## Crystals of space group F-43m that contain cobalt: densities of states near the Fermi level

This table summarises the densities of states near the Fermi level of 7 crystals of space group F-43m that contain cobalt. The values are not measured but were calculated with LAK in VASP 6.6.1. Prior to these calculations, all structures were relaxed with PBEsol. Unlike the other quantities, the mean atomic mass is not calculated but derived from the chemical formula.

\begin{tabular}{lrr}
\hline
crystal & DOS within 0.2 eV of the Fermi level (states/eV per atom) & mean atomic mass (u) \\
\hline
TiNbCo4 & 1.41 & 63 \\
TiCo4Mo & 1.58 & 63 \\
NbCo4Mo & 1.62 & 71 \\
TaNbCo4 & 1.38 & 85 \\
HfCo4Mo & 1.49 & 85 \\
NbCo4W & 0.79 & 85 \\
CoCuAgSn & 0.28 & 87 \\
\hline
\end{tabular}

A higher mean atomic mass is, for the most part, accompanied by a lower density of states near the Fermi level. NbCo4Mo departs from this tendency. Its mean atomic mass is higher than that of TiNbCo4 (71 u against 63 u), yet its density of states near the Fermi level is higher (1.62 states/eV per atom against 1.41 states/eV per atom). Of the crystals listed, NbCo4Mo has the highest density of states near the Fermi level, at 1.62 states/eV per atom, and CoCuAgSn the lowest density of states near the Fermi level, at 0.28 states/eV per atom. Separating out the 3 crystals that contain molybdenum gives a mean density of states near the Fermi level of 1.56 states/eV per atom for this group and 0.96 states/eV per atom for the others.